### Computed density and volume per atom, crystals that contain oxygen

Given: the density and volume per atom of 10 crystals that contain oxygen, as calculated with PBE in CP2K. Unlike the other columns, the mean atomic mass comes from the formula, not from the calculations.

| crystal | structure | density (g/cm³) | volume per atom (Å³) | mean atomic mass (u) |
|---|---|---|---|---|
| Ti2SiO6 | C2 | 2.33 | 17.37 | 24.4 |
| KScZr2O6 | I-42m | 4.55 | 13.22 | 36.2 |
| ReMoO6 | P42_12 | 5.79 | 13.55 | 47.3 |
| TiSeO | half-Heusler | 5.02 | 15.76 | 47.6 |
| Sr4NbRhO8 | C2/m | 5.43 | 14.73 | 48.2 |
| TiWO4 | P-42_1m | 7.41 | 11.04 | 49.3 |
| Sr2HfTiO6 | Amm2 | 6.20 | 13.33 | 49.8 |
| ScTaSn2O6 | Pmm2 | 6.49 | 14.32 | 55.9 |
| WO3 | P2_1/c | 6.87 | 14.00 | 58.0 |
| HgO | zinc blende | 9.55 | 18.83 | 108.3 |

The volume per atom ranges from 11.04 Å³ for TiWO4 to 18.83 Å³ for HgO. No clear link between volume per atom and mean atomic mass appears in these data.